For 11 crystals of three elements I calculated the band gaps with r2SCAN, using Quantum ESPRESSO. The results are in the table below. All structures come from an earlier relaxation with PBE. Mean atomic masses are not from the calculations but from the formulas.

```
crystal          structure  band gap (eV)  mean atomic mass (u)
ZrHfO4                Pmmn           4.66                 55.62
AlCu2Pt               Cmmm           0.00                 87.29
VWN2                  Pmma           0.00                 65.70
ZrHfO4              P2_1/m           4.70                 55.62
MgSiP2              Pna2_1           2.10                 28.58
BaMgF4              P4/mmm           5.71                 39.60
MnNi2Mo             P4/mmm           0.00                 67.07
Na2ZnO2               Ibam           1.90                 28.67
CsHgCl3   cubic perovskite           0.00                 87.97
FeNi9Pt2            P4/mmm           0.00                 81.19
B5P3N2                Imm2           0.77                 17.50
```

Averaged over the 3 crystals that contain oxygen, the band gap is 3.75 eV, against 1.07 eV for the rest. I see a general tendency for a larger band gap to go with a lower mean atomic mass. ZrHfO4 (P2_1/m) does not fit the trend. Compared with B5P3N2, its band gap is larger (4.70 eV against 0.77 eV), while its mean atomic mass is higher (55.62 u against 17.50 u). A further case is ZrHfO4 (Pmmn) compared with Na2ZnO2. Its band gap is larger (4.66 eV versus 1.90 eV), and still the mean atomic mass comes out higher for ZrHfO4 (Pmmn), at 55.62 u against 28.67 u for Na2ZnO2.